Overview of volume per atom, formation energy, band gap and density in crystals that contain beryllium

The table below lists the volume per atom, formation energy, band gap and density of 16 crystals that contain beryllium, all calculated with PBEsol in ABINIT 10.8.3.

```
crystal               volume per atom (Å³)  formation energy (eV/atom)  band gap (eV)  density (g/cm³)
BeHgSn2As4 (I-4)                    24.836                      -0.060           0.00              6.2
Be3Te2S (Cc)                        19.133                      -0.551           1.82              4.5
BeS3 (P-42_1m)                      19.328                      -0.150           1.72              2.3
HfBeSi (P6_3/mmc)                   13.819                      -0.700           0.00              8.6
MgBeSe2 (P3m1)                      21.302                      -0.908           2.55              3.7
BeSn2PbAs4 (I-4)                    26.950                       0.063           0.00              5.8
Be2PbP2 (P-3m1)                     16.680                      -0.133           0.00              5.7
ZnBeTeSe (P3m1)                     22.204                      -0.520           1.32              5.3
Zn2BeS3 (R3m)                       17.511                      -0.885           2.79              3.7
ZnBeO2 (C2/m)                       10.217                      -1.803           2.41              4.3
VBeFe2 (Heusler)                    10.021                      -0.280           0.00              7.1
Be6TeS5 (Cm)                        15.332                      -0.935           2.23              3.1
Be6Te5S (Cm)                        20.593                      -0.440           1.69              4.9
CaBe2P2 (P-3m1)                     15.611                      -0.767           0.62              2.6
Be2HgP2 (P-3m1)                     15.105                      -0.017           0.00              6.2
Be2Ge (antifluorite)                12.633                       0.214           0.00              4.0
```

If you sort by formation energy, Be2Ge comes out on top with 0.214 eV/atom, while ZnBeO2 sits at the bottom with -1.803 eV/atom. Crystals with a larger band gap tend to have a lower formation energy, though not in every case. The trend does not hold for BeS3 and HfBeSi. BeS3 has a larger band gap than HfBeSi (1.72 eV and 0.00 eV). Its formation energy of -0.150 eV/atom is still higher than the -0.700 eV/atom of HfBeSi.